# Table of mean nearest-neighbour distance, elastic constant C11 and density for crystals of space group P4mm

The following table covers 15 crystals of space group P4mm. The mean nearest-neighbour distance, elastic constant C11 and density given there were calculated in UPET with PET-MAD-S 1.6.

```
crystal    mean nearest-neighbour distance (Å)  C11 (GPa)  density (g/cm³)
NaSr2SiCl                                 2.96       59.4            2.057
NaSr2SiBr                                 3.00       53.5            2.370
Na2Mg2SbP                                 2.81       77.0            2.831
Sc2CuAg                                   2.80      102.4            5.724
Zr2Ge2PCl                                 2.70      179.0            5.942
Zr2Ge2PI                                  2.73      179.0            6.230
Zr2Ge2PBr                                 2.74      164.1            6.390
Ba2VBiN4                                  2.21      150.9            6.906
BaPd2SbP                                  2.70      121.4            7.120
Ag4SbAs                                   2.76       86.1            8.824
NbWSi2Ge2                                 2.66      297.2            8.990
LaYPt4Si4                                 2.59      208.7           10.512
W2Si3Ge                                   2.60      356.4           10.553
Zn3Ag3Au2                                 2.74      119.3           11.716
TiTaZnPt                                  2.74      115.0           12.742
```

In the table, W2Si3Ge has the highest elastic constant C11 and NaSr2SiBr the lowest elastic constant C11, with values of 356.4 GPa and 53.5 GPa respectively. The elastic constant C11 and the mean nearest-neighbour distance tend to move in opposite directions: crystals with a higher elastic constant C11 mostly show a smaller mean nearest-neighbour distance. An exception can be seen in NbWSi2Ge2, whose elastic constant C11 (297.2 GPa) is higher than that of Ba2VBiN4 (150.9 GPa), while its mean nearest-neighbour distance (2.66 Å) is larger than that of Ba2VBiN4 (2.21 Å). The calculations do not establish that all of these crystals can be made. Some of them have so far been described only on paper.